Band gap and formation energy of crystals of space group P312

The table lists band gap and formation energy for 7 crystals of space group P312, calculated with PBE in VASP 6.6.1. The mean atomic mass is not a result of the calculations, but follows directly from the chemical formula.

| crystal | band gap (eV) | formation energy (eV/atom) | mean atomic mass (u) |
|---|---|---|---|
| LaHfTaO6 | 4.2 | −3.3408 | 66.04 |
| LaZrTaO6 | 4.1 | −3.2961 | 56.34 |
| LaTiTaO6 | 3.4 | −3.2058 | 51.52 |
| ScGaCu2O4 | 1.5 | −1.8245 | 38.22 |
| Nb6CN2 | 0.0 | −0.7836 | 66.38 |
| TaAl7Rh3W | 0.0 | −0.3612 | 71.87 |
| SrGeTeSe6 | 0.0 | −0.2914 | 84.63 |

The band gap rises steadily along LaTiTaO6 3.4 eV, LaZrTaO6 4.1 eV, LaHfTaO6 4.2 eV, a series in which one element moves down its group of the periodic table. On the whole, formation energy and band gap move in opposite directions here: where the formation energy is higher, the band gap is mostly smaller. Among the 3 crystals that contain lanthanum, the band gap averages 3.9 eV. For the remaining crystals, the average is 0.4 eV. The band gaps obtained with PBE are usually somewhat smaller than the measured ones.